Below are 6 crystals that contain tellurium. For each, the formation energy, density, maximum zone-centre phonon frequency without LO shift and mean nearest-neighbour distance are given. The values come from AM05 calculations in SIESTA 5.4.2.

\begin{tabular}{lrrrr}
\hline
crystal & formation energy (eV/atom) & density (g/cm³) & max. phonon at Γ, no LO shift (cm⁻¹) & mean nearest-neighbour distance (Å) \\
\hline
Na2Cd3Te4 (P-43m) & -0.466 & 4.90 & 234.0 & 2.8935 \\
MgHg2Te3 (P3m1) & -0.391 & 6.30 & 245.3 & 2.8408 \\
AlCuTe2 (R3m) & -0.134 & 5.17 & 367.8 & 2.5775 \\
ZnCd3Te2Se2 (P3m1) & -0.402 & 5.58 & 199.0 & 2.6744 \\
InTe (rock salt) & -0.309 & 6.76 & 85.3 & 3.0987 \\
NaAgHgTe2 (P-4m2) & -0.272 & 6.63 & 193.4 & 2.8725 \\
\hline
\end{tabular}

In most cases a higher density goes with a lower maximum zone-centre phonon frequency without LO shift. This is a tendency, not a law. Not every pair fits. For MgHg2Te3 the density is 6.30 g/cm³ and the maximum zone-centre phonon frequency without LO shift is 245.3 cm⁻¹. For Na2Cd3Te4 they are 4.90 g/cm³ and 234.0 cm⁻¹. The maximum zone-centre phonon frequency without LO shift of MgHg2Te3 is higher, although its density is higher. The density ranges from 4.90 g/cm³ for Na2Cd3Te4 to 6.76 g/cm³ for InTe.